We ran LDA in Quantum ESPRESSO on 10 crystals that contain hafnium. What came out is the band gaps you see in the table. Structures first, then these numbers. The structures were relaxed with rev-vdW-DF2. The mean atomic mass is here for reference. It's fixed by the formula, not computed.

```
crystal       structure  band gap (eV)  mean atomic mass (u)
Hf2Se3S            P3m1           0.26                   104
Zr2HfNbSe8         P2/m           0.00                    90
HfSnPbC            P3m1           0.00                   129
HfTe2         CdI2 type           0.00                   145
Hf3Se2S4           P3m1           0.46                    91
HfSn3Se5S3         P3m1           0.42                    85
Hf2Si6Ge3C5        P3m1           0.00                    50
Zr2HfTaSe8         P2/m           0.00                    98
ZrHfSn2Se4S4       P3m1           0.40                    79
HfSeS              P3m1           0.48                    97
```

The mean atomic mass doesn't tell you much about the band gap here. They aren't related in any clear way. Mean band gap: 0.40 eV for the 5 crystals that contain sulfur, 0.00 eV for the others.

With LDA, the band gaps usually come out too small compared to measurement.